## Calculated distance to the site's neighbours, density of states near the Fermi level and substitution energy of zirconium-doped crystals

Calculations with PBEsol, run in Quantum ESPRESSO 7.5, provide the distance to the site's neighbours, density of states near the Fermi level and substitution energy of the 14 zirconium-doped crystals below.

```
crystal	crystal structure	defect	mean distance to neighbours (Å)	DOS within 0.4 eV of the Fermi level (states/eV per atom)	substitution energy (eV)
Ta	bcc	Zr-doped, cell of 32 atoms	2.8881	1.279	0.48
TiWSi4	F222	Zr-doped, cell of 36 atoms	2.8398	0.344	0.43
Hf3C2N	I4/mmm	Zr-doped, cell of 30 atoms	2.3045	0.200	0.07
Hf2CN	R-3m	Zr-doped, cell of 28 atoms	2.3005	0.220	0.10
Hf3TiC4	Cmmm	Zr-doped, cell of 32 atoms	2.2982	0.153	-0.21
HfTaC2	R-3m	Zr-doped, cell of 28 atoms	2.3048	0.268	0.15
HfTiC	Cmmm	Zr-doped, cell of 24 atoms	2.2444	0.624	0.41
TiTaSi2	Immm	Zr-doped, cell of 32 atoms	2.8560	0.498	0.24
Hf2TiC3	P-3m1	Zr-doped, cell of 24 atoms	2.2761	0.150	-0.03
NbN	WC type	Zr-doped, cell of 36 atoms	2.2584	0.186	-0.29
CrN	rock salt	Zr-doped, cell of 32 atoms	2.1481	0.914	-2.66
V	bcc	Zr-doped, cell of 32 atoms	2.6793	1.577	0.90
TaVC	P-3m1	Zr-doped, cell of 24 atoms	2.2146	0.514	0.37
TiW2	CdI2 type	Zr-doped, cell of 27 atoms	2.7761	0.905	0.68
```

Of all entries, Zr-doped V has the highest substitution energy (0.90 eV) and Zr-doped CrN the lowest substitution energy (-2.66 eV). As a rule, the density of states near the Fermi level is higher where the substitution energy is higher, with some exceptions. Against the trend, the density of states near the Fermi level of Zr-doped HfTaC2 is lower than that of Zr-doped CrN, 0.268 states/eV per atom against 0.914 states/eV per atom, although its substitution energy is higher, 0.15 eV against -2.66 eV. Among the crystals that contain nitrogen, 4 in number, the substitution energy averages -0.70 eV. Among the rest it averages 0.34 eV.

The defects considered are neutral. Their energies take the pure elements as the reservoir for exchanged atoms.